## Values of Fermi velocity, mean nearest-neighbour distance and formation energy calculated for crystals of three elements

Calculations with PBE+D3, carried out in CP2K, provided the Fermi velocity, mean nearest-neighbour distance and formation energy of the 8 crystals of three elements given in the table.

```json
[
  {"crystal": "GaGeSn2 (Cm)", "mean Fermi velocity (×10⁵ m/s)": 8.88, "mean nearest-neighbour distance (Å)": 2.7693, "formation energy (eV/atom)": 0.070},
  {"crystal": "GaAlP2 (P4/mmm)", "mean Fermi velocity (×10⁵ m/s)": 5.94, "mean nearest-neighbour distance (Å)": 2.5402, "formation energy (eV/atom)": -0.226},
  {"crystal": "AlCuTe2 (Amm2)", "mean Fermi velocity (×10⁵ m/s)": 8.80, "mean nearest-neighbour distance (Å)": 2.7132, "formation energy (eV/atom)": -0.066},
  {"crystal": "CaSiGe (R3m)", "mean Fermi velocity (×10⁵ m/s)": 4.28, "mean nearest-neighbour distance (Å)": 2.6753, "formation energy (eV/atom)": -0.449},
  {"crystal": "LiSiGe (R3m)", "mean Fermi velocity (×10⁵ m/s)": 7.70, "mean nearest-neighbour distance (Å)": 2.5096, "formation energy (eV/atom)": -0.071},
  {"crystal": "GeSn2Sb (Cm)", "mean Fermi velocity (×10⁵ m/s)": 8.95, "mean nearest-neighbour distance (Å)": 2.8617, "formation energy (eV/atom)": 0.076},
  {"crystal": "Ag2PSe (R-3m)", "mean Fermi velocity (×10⁵ m/s)": 7.04, "mean nearest-neighbour distance (Å)": 2.6298, "formation energy (eV/atom)": 0.162},
  {"crystal": "AlAgTe2 (Amm2)", "mean Fermi velocity (×10⁵ m/s)": 9.19, "mean nearest-neighbour distance (Å)": 2.7775, "formation energy (eV/atom)": -0.131}
]
```

Where the Fermi velocity is higher, the mean nearest-neighbour distance is mostly larger too. An exception to this trend is LiSiGe: its Fermi velocity is higher than that of CaSiGe (7.70 ×10⁵ m/s vs 4.28 ×10⁵ m/s), yet its mean nearest-neighbour distance is smaller (2.5096 Å vs 2.6753 Å). With 9.19 ×10⁵ m/s, AlAgTe2 has the highest Fermi velocity of all crystals in the table, whereas the Fermi velocity of CaSiGe is lowest, at 4.28 ×10⁵ m/s.